## Calculated surface energy and mean nearest-neighbour distance for films with (10-11) faces that contain tellurium

What follows is a table of surface energy and mean nearest-neighbour distance for 6 films with (10-11) faces that contain tellurium, computed with PET-OMAD-S in UPET.

```
crystal             crystal structure    film  surface energy (J/m²)  mean nearest-neighbour distance (Å)
Pt3Te4(10-11)                    R-3m  10.3 Å                  0.903                                 2.62
GeSb2Te4(10-11)                  R-3m   3.7 Å                  0.413                                 2.86
SnSb2Te2S2(10-11)                R-3m   3.5 Å                  0.411                                 2.66
In4Te3(10-11)                    R-3m  11.1 Å                  0.348                                 2.97
GeSb2Te2Se2(10-11)               R-3m  11.0 Å                  0.259                                 2.73
Te(10-11)                      P3_121   9.5 Å                  0.100                                 2.99
```

Of all entries, Pt3Te4(10-11) shows the highest surface energy, 0.903 J/m², and Te(10-11) the lowest, 0.100 J/m². In general, a higher surface energy goes with a smaller mean nearest-neighbour distance in this table. Against the tendency, GeSb2Te4(10-11) and SnSb2Te2S2(10-11) stand the other way round in mean nearest-neighbour distance: GeSb2Te4(10-11) has the higher surface energy (0.413 J/m² vs. 0.411 J/m²), but a mean nearest-neighbour distance of 2.86 Å, which is larger than 2.66 Å.